## Lattice parameter a and density for a set of crystals of space group P-6m2 that contain sulfur

For 9 crystals of space group P-6m2 that contain sulfur we calculated the lattice parameter a and density with rVV10, using the unnamed code, and collected the results in the table below. The mean atomic mass is included for reference. It follows from the formula and involves no calculation of the crystal.

| crystal | a (Å) | density (g/cm³) | mean atomic mass (u) |
|---|---|---|---|
| CrMoS4 | 3.1539 | 4.3 | 46 |
| VFeSe2S2 | 3.2628 | 4.9 | 55 |
| NbSnS4 | 3.5136 | 4.4 | 57 |
| CrWS4 | 3.1559 | 5.7 | 61 |
| NbFeSe2S2 | 3.3638 | 5.2 | 62 |
| MgPbS2 | 4.1026 | 4.1 | 74 |
| TaFeSe2S2 | 3.3546 | 6.4 | 76 |
| SnTeS | 3.7073 | 5.5 | 93 |
| CdPbS2 | 4.2188 | 5.0 | 96 |

The lattice parameter a ranges from 3.1539 Å for CrMoS4 to 4.2188 Å for CdPbS2. As a rule, the lattice parameter a is larger where the mean atomic mass is higher. This is a tendency, not a strict law. TaFeSe2S2 and NbSnS4 go against this tendency. TaFeSe2S2 has the higher mean atomic mass of the two (76 u against 57 u), yet its lattice parameter a (3.3546 Å) is smaller than that of NbSnS4 (3.5136 Å).